Below are vdW-DF-C09 values of minimum direct gaps for 9 crystals that contain hafnium, obtained with SIESTA. The underlying crystal structures were obtained by relaxation with PBE. Mean atomic masses are taken from the formulas rather than computed.

```
crystal    structure  minimum direct gap (eV)  mean atomic mass (u)
Zr2HfSiO8      P-4m2                    1.575                    43
Zr2HfGeO8      P-4m2                    0.888                    47
Sr2HfTiO6       Amm2                    3.277                    50
BaSc2HfO6        R32                    2.776                    50
ZrHfO4         I-4m2                    4.118                    56
Ba2ZrHfO6     P4/mmm                    3.263                    64
BaSrHf2O6      I-42m                    3.772                    68
Hf3TiS8        P-4m2                    0.330                    70
ZrHf3S8        P-4m2                    0.605                    74
```

Minimum direct gap and mean atomic mass show no clear relation in this table. Sr2HfTiO6 and Ba2ZrHfO6 have nearly the same minimum direct gap (3.277 eV and 3.263 eV) but clearly different mean atomic masses (50 u and 64 u).